# Longitudinal speed of sound, band gap, elastic constant C12 and elastic constant C44 of crystals that contain vanadium

Below are calculated values of the longitudinal speed of sound, band gap, elastic constant C12 and elastic constant C44 for 11 crystals that contain vanadium, obtained with PBEsol in VASP.

<table>
<tr><th>crystal</th><th>structure</th><th>longitudinal speed of sound (km/s)</th><th>band gap (eV)</th><th>C12 (GPa)</th><th>C44 (GPa)</th></tr>
<tr><td>VFeBi</td><td>half-Heusler</td><td>4.3</td><td>0.332</td><td>102.3</td><td>12.5</td></tr>
<tr><td>VRuSb</td><td>half-Heusler</td><td>5.4</td><td>0.159</td><td>141.8</td><td>46.8</td></tr>
<tr><td>VGa3O7</td><td>R3m</td><td>6.7</td><td>3.304</td><td>97.6</td><td>57.3</td></tr>
<tr><td>VPtSi</td><td>half-Heusler</td><td>5.2</td><td>0.000</td><td>168.2</td><td>73.4</td></tr>
<tr><td>ZrVB2</td><td>P4/mmm</td><td>7.7</td><td>0.000</td><td>171.1</td><td>81.8</td></tr>
<tr><td>V2Cd2O7</td><td>Fd-3m</td><td>7.2</td><td>1.454</td><td>133.8</td><td>96.2</td></tr>
<tr><td>V3As</td><td>Pm-3n</td><td>7.1</td><td>0.000</td><td>123.3</td><td>106.1</td></tr>
<tr><td>K2TaVO6</td><td>Fm-3m</td><td>7.8</td><td>0.659</td><td>118.6</td><td>111.0</td></tr>
<tr><td>VCoSi</td><td>half-Heusler</td><td>7.8</td><td>0.531</td><td>139.8</td><td>118.2</td></tr>
<tr><td>VPd3</td><td>Cu3Au type</td><td>5.6</td><td>0.000</td><td>168.2</td><td>127.1</td></tr>
<tr><td>VN</td><td>NiAs type</td><td>10.3</td><td>0.000</td><td>220.6</td><td>319.6</td></tr>
</table>

The elastic constant C12 and the band gap broadly move in opposite directions: a higher elastic constant C12 usually comes with a smaller band gap. VRuSb and V3As run against this tendency. Although the elastic constant C12 of VRuSb is higher, 141.8 GPa as against 123.3 GPa, its band gap (0.159 eV) is larger than that of V3As (0.000 eV). The mean band gap is 1.806 eV among the 3 crystals that contain oxygen and 0.128 eV among those that do not.